A comparison of crystals that contain rubidium by volume per atom and Debye temperature

I used SIESTA 5.4.2 with RPBE to calculate the volume per atom and Debye temperature for 6 crystals that contain rubidium. The table gives the values I obtained.

```
crystal                    volume per atom (Å³)  elastic Debye temperature (K)
RbPb2PBr2 (P-6m2)                         35.54                         150.94
CsRbPtCl6 (F-43m)                         32.09                         134.64
RbHgF3 (cubic perovskite)                 20.24                         211.62
Rb2CdHgF6 (Fm-3m)                         19.51                         242.22
RbCdF3 (cubic perovskite)                 18.83                         253.50
RbNiF3 (cubic perovskite)                 14.72                         397.62
```

Crystals with a higher Debye temperature mostly have a smaller volume per atom, though this is a tendency and not a strict rule. An example that breaks the pattern is RbPb2PBr2 compared with CsRbPtCl6. Its Debye temperature (150.94 K) is higher than that of CsRbPtCl6 (134.64 K), and still its volume per atom (35.54 Å³) is larger than the 32.09 Å³ of CsRbPtCl6. At the top of the range for volume per atom is RbPb2PBr2 with 35.54 Å³, and at the bottom is RbNiF3 with 14.72 Å³. The volumes in this report come from RPBE, which usually gives slightly larger values than measurements, and therefore slightly lower densities.